Band gaps of crystals that contain lead from calculation

We calculated the band gaps of 8 crystals that contain lead using WC as implemented in FLEUR MaX-R8.1, and the results are collected in the following table. Prior to these calculations, all structures were relaxed with r2SCAN. The mean atomic mass is not a calculated result but follows directly from the chemical formula.

<table>
<tr><th>crystal</th><th>mean atomic mass (u)</th><th>band gap (eV)</th></tr>
<tr><td>HfTi2Pb3O9 (Cmmm)</td><td>69</td><td>2.07</td></tr>
<tr><td>V10Si3Pb3 (P-62m)</td><td>76</td><td>0.00</td></tr>
<tr><td>Zr2Pb3O7 (I4/mmm)</td><td>76</td><td>2.01</td></tr>
<tr><td>Pb3O4 (Pbam)</td><td>98</td><td>1.02</td></tr>
<tr><td>PbTiO3 (Imma)</td><td>61</td><td>1.55</td></tr>
<tr><td>Pb2TeS (P4/mmm)</td><td>144</td><td>0.00</td></tr>
<tr><td>HgPdPb4 (I422)</td><td>189</td><td>0.00</td></tr>
<tr><td>BaZr2PbO6 (Fm-3m)</td><td>62</td><td>2.87</td></tr>
</table>

For the 5 crystals that contain oxygen, the mean band gap amounts to 1.90 eV, whereas the other crystals have a mean of 0.00 eV. Across the table, the band gap generally runs opposite to the mean atomic mass: where the mean atomic mass is higher, the band gap is usually smaller. For HfTi2Pb3O9 and PbTiO3 the tendency does not hold. With 69 u, the mean atomic mass of HfTi2Pb3O9 is higher than the 61 u of PbTiO3, yet its band gap, 2.07 eV, is larger than 1.55 eV.